Computed band gap and formation energy for crystals that contain sodium

Here are 15 crystals that contain sodium. We calculated their band gap and formation energy with AM05, using SIESTA.

| crystal | band gap (eV) | formation energy (eV/atom) |
|---|---|---|
| Rb3NaF4 (Pm-3m) | 5.2 | -2.789 |
| Na3In2Cl5 (C2/m) | 2.8 | -1.459 |
| NaLi2CuO2 (I4mm) | 2.3 | -1.339 |
| Na2LiOs2O6 (R-3) | 0.0 | -1.335 |
| NaLiBi2O6 (R32) | 0.3 | -1.022 |
| RbNaHI (P4mm) | 3.5 | -0.882 |
| NaAuO (Cmme) | 1.7 | -0.678 |
| NaO (CsCl type) | 0.0 | -0.653 |
| NaBiTe2 (I4_1/amd) | 0.3 | -0.493 |
| NaGa2AgTe4 (I-4) | 0.7 | -0.369 |
| NaScBi2Sb2 (Pm) | 0.0 | -0.346 |
| NaBeAs (P6_3/mmc) | 1.3 | -0.334 |
| NaPb3 (Cu3Au type) | 0.0 | -0.127 |
| NaCd (CsCl type) | 0.0 | 0.018 |
| NaAg (CsCl type) | 0.0 | 0.142 |

For the formation energy, the two ends are NaAg at 0.142 eV/atom and Rb3NaF4 at -2.789 eV/atom. Put the formation energy next to the band gap. Mostly, when one goes up, the other goes down. The trend isn't perfect. Compare NaBeAs with Na2LiOs2O6. Formation energy: -0.334 eV/atom and -1.335 eV/atom. Band gap: 1.3 eV and 0.0 eV. So NaBeAs has the higher formation energy, but its band gap is larger.